Table 1 lists the gap between filled and empty levels, distance to the site's neighbours and maximum atomic spin moment of 10 point defects in crystals that contain oxygen. I calculated all values with PBEsol in Quantum ESPRESSO 7.5.

| crystal | crystal structure | defect | gap between filled and empty levels (eV) | mean distance to neighbours (Å) | max. spin moment of an atom (μB) |
|---|---|---|---|---|---|
| Li2TaNbO6 | R3 | Co-doped, cell of 40 atoms | 0.573 | 2.1137 | 1.9 |
| ZrO2 | P2_1/c | 25% Ru | 0.000 | 2.1455 | 1.0 |
| Mg4CdO5 | I-4m2 | 20% N | 0.000 | 2.1041 | 0.8 |
| ZrTiPb2O6 | Amm2 | 16.7% N | 0.000 | 2.1335 | 0.6 |
| Ta3VO10 | Amm2 | 10% N | 0.676 | 1.9598 | 0.5 |
| ZrHfTi2O8 | Pm | P-doped, cell of 24 atoms | 0.743 | 2.4776 | 0.4 |
| Li2NbCo3O8 | P6_3mc | Sn-doped, cell of 28 atoms | 0.000 | 2.0635 | 0.3 |
| Si3GeO8 | C2 | B-doped, cell of 24 atoms | 0.173 | 1.4582 | 0.2 |
| Na2GeO3 | Cmc2_1 | Sb-doped, cell of 36 atoms | 0.104 | 1.9929 | 0.2 |
| BaTiB2O6 | R-3 | Sb-doped, cell of 40 atoms | 0.067 | 2.1020 | 0.2 |

The maximum atomic spin moments and gaps between filled and empty levels in the table do not vary together in any evident manner.